### Calculated volume per atom, minimum optical phonon frequency, Debye temperature and longitudinal speed of sound of crystals that contain germanium

The following values of volume per atom, minimum optical phonon frequency, Debye temperature and longitudinal speed of sound were computed for 9 crystals that contain germanium. All calculations were performed with PET-MAD-S 1.6 in UPET.

```
crystal     structure  volume per atom (Å³)  min. optical phonon at Γ (cm⁻¹)  elastic Debye temperature (K)  longitudinal speed of sound (km/s)
TiSi4GeN8          Pm                11.261                           130.15                         719.96                                9.39
RuWGe2        Heusler                14.341                           128.86                         322.79                                4.80
PtGe4            Ccce                17.828                            79.31                         279.11                                4.08
Th2SiGe        Pmc2_1                24.172                            73.17                         250.83                                3.99
Ge7Te6Se           R3                27.399                            63.37                         216.79                                3.23
Ge4Te3Se           Cm                26.973                            61.42                         216.65                                3.24
Ge5SnTeSe5       P3m1                25.232                            30.38                         216.08                                3.21
Hf4Si3Ge         P2/m                17.831                          −132.67                         265.08                                4.16
Zr4Si3Ge         P2/m                18.786                          −134.16                         308.67                                5.07
```

The Debye temperature and the longitudinal speed of sound are seen to rise together in most cases, so that crystals with a higher Debye temperature tend to show a higher longitudinal speed of sound. If RuWGe2 is compared with Zr4Si3Ge, the tendency is seen to be reversed. The Debye temperature of RuWGe2 (322.79 K) is higher than that of Zr4Si3Ge (308.67 K), whereas its longitudinal speed of sound (4.80 km/s) is lower than that of Zr4Si3Ge (5.07 km/s). A sign convention is used for the phonon frequencies in the table: an imaginary frequency is given as a negative number. A structure with such a frequency is not stable in the form shown.